## Crystals with the fluorite structure: transverse speed of sound and volume per atom

Below are 13 crystals with the fluorite structure with their transverse speed of sound and volume per atom. All values come from PBE calculations run in Quantum ESPRESSO 7.5.

| crystal | transverse speed of sound (km/s) | volume per atom (Å³) |
|---|---|---|
| SrBr2 | 1.6 | 34.44 |
| CdF2 | 2.1 | 13.78 |
| CaF2 | 3.5 | 13.93 |
| VH2 | 4.4 | 6.21 |
| BaF2 | 2.2 | 20.56 |
| CrH2 | 4.4 | 5.77 |
| SrCl2 | 2.1 | 29.07 |
| SrI2 | 1.3 | 43.68 |
| HfO2 | 3.2 | 10.92 |
| BaCl2 | 1.8 | 33.66 |
| PbCl2 | 1.5 | 29.33 |
| BaBr2 | 1.5 | 39.17 |
| NbH2 | 3.5 | 7.88 |

Of all entries, SrI2 reaches the largest volume per atom with 43.68 Å³, while CrH2 stays at 5.77 Å³, the smallest value listed. The volume per atom mostly runs against the transverse speed of sound. A crystal whose transverse speed of sound is higher usually has a smaller volume per atom. The tendency does not hold for SrBr2 and PbCl2. With a transverse speed of sound of 1.6 km/s against 1.5 km/s, SrBr2 still has a volume per atom of 34.44 Å³, which is larger than the 29.33 Å³ of PbCl2. In the series BaF2 20.56 Å³, BaCl2 33.66 Å³, BaBr2 39.17 Å³, each step down the group gives a higher volume per atom.